The effective electron mass, band gap and formation energy of crystals that contain scandium, as calculated

For 20 crystals that contain scandium, the effective electron mass, band gap and formation energy were calculated with PBE, using VASP, and are collected in the following table. Whether all of these crystals can actually be made is not shown by such calculations, and some exist only on paper.

```
crystal,electron mass (mₑ),band gap (eV),formation energy (eV/atom)
ScAlGaN3 (Imm2),0.5,1.6,-0.965
ScGaInN3 (C2/c),0.2,1.5,-0.463
ScAlB2N4 (P3m1),1.2,1.9,-0.779
LaScTaNbO8 (I-4),2.6,3.6,-3.114
YScGaN3 (C2/m),0.4,0.7,-1.126
La2ScTaO7 (Cmmm),1.9,2.7,-3.184
Y2ScInN4 (R3m),0.4,0.9,-1.234
Sc2AlGaS6 (R3),1.2,1.5,-1.274
ScNbO4 (Cmmm),0.9,2.1,-3.057
Y3ScAl6In2N12 (P31m),0.3,1.8,-1.017
YScGa2N4 (Cm),0.2,1.3,-0.827
YScInN3 (C2/m),0.4,0.9,-1.070
Sc2AlIn3N6 (P2/m),0.1,0.8,-0.581
ScAlIn2N4 (Fmmm),0.1,0.9,-0.497
Sc2CdS4 (I-42d),0.8,1.3,-1.453
CaSc2HfO6 (R32),0.5,2.9,-3.255
Sc2InBN4 (I-4m2),0.6,0.7,-0.445
ScAl5N6 (R3),0.3,3.8,-1.415
ScBiO3 (Cm),0.4,2.4,-2.287
La2YScO6 (P-3m1),0.5,2.0,-3.164
```

The formation energy is highest for Sc2InBN4 (-0.445 eV/atom) and lowest for CaSc2HfO6 (-3.255 eV/atom). The formation energy and the band gap broadly run in opposite directions: the crystals with a higher formation energy mostly have a smaller band gap.

An exception is seen with ScGaInN3 and YScGaN3: ScGaInN3 has the higher formation energy (-0.463 eV/atom against -1.126 eV/atom), yet its band gap (1.5 eV) is larger than that of YScGaN3 (0.7 eV). ScAlB2N4 and Y2ScInN4 also depart from the tendency. Of the two, the higher formation energy belongs to ScAlB2N4 (-0.779 eV/atom versus -1.234 eV/atom), whereas the band gap of ScAlB2N4, 1.9 eV, is larger than the 0.9 eV of Y2ScInN4. A clear difference in band gap (3.6 eV against 2.1 eV) is found between LaScTaNbO8 and ScNbO4, even though their formation energies (-3.114 eV/atom and -3.057 eV/atom) are close.